**Calculated maximum shift of a host atom and outward shift of the neighbours of point defects in crystals that contain tungsten**

We calculated the maximum shift of a host atom and outward shift of the neighbours of 9 point defects in crystals that contain tungsten with MACE-MPA-0, using MACE, and collect the results here.

```
crystal	crystal structure	defect	max. shift of a host atom (Å)	mean outward shift of neighbours (Å)
CsInWMoO8	P3m1	O vacancy (site 2 of 4), cell of 35 atoms	0.53	0.526
Ir2RuWO8	Cmm2	Ir vacancy (site 2 of 2), cell of 23 atoms	0.30	0.169
TiIr2WO8	Cmm2	Ir vacancy (site 2 of 2), cell of 23 atoms	0.23	0.141
HfTi2WO8	Cmm2	Hf-on-Ti antisite (site 1 of 2), cell of 24 atoms	0.12	0.082
TaW7N8	Pm	W vacancy (site 1 of 7), cell of 31 atoms	0.08	0.029
WMoO6	P4mm	W vacancy, cell of 31 atoms	0.19	0.012
WO3	ReO3 type	W vacancy, cell of 31 atoms	0.01	0.011
WMoSi2Ge2	Amm2	W-on-Mo antisite, cell of 36 atoms	0.02	0.007
CuW	P4/mmm	Cu-on-W antisite, −3% biaxial strain in the (001) plane, cell of 32 atoms	0.03	-0.023
```

The outward shift of the neighbours spans from -0.023 Å for the Cu-on-W antisite in CuW to 0.526 Å for the O vacancy in CsInWMoO8. If you sort the crystals by outward shift of the neighbours, the maximum shift of a host atom mostly increases along with it, though a few crystals break the pattern. The trend does not hold for the W vacancy in WO3 and the Cu-on-W antisite in CuW. With 0.011 Å against -0.023 Å, the W vacancy in WO3 has the larger outward shift of the neighbours, and still its maximum shift of a host atom, at 0.01 Å, is smaller than that of the Cu-on-W antisite in CuW, at 0.03 Å. Averaged over the 6 crystals that contain oxygen, the outward shift of the neighbours is 0.157 Å. For the rest of the table it is 0.004 Å.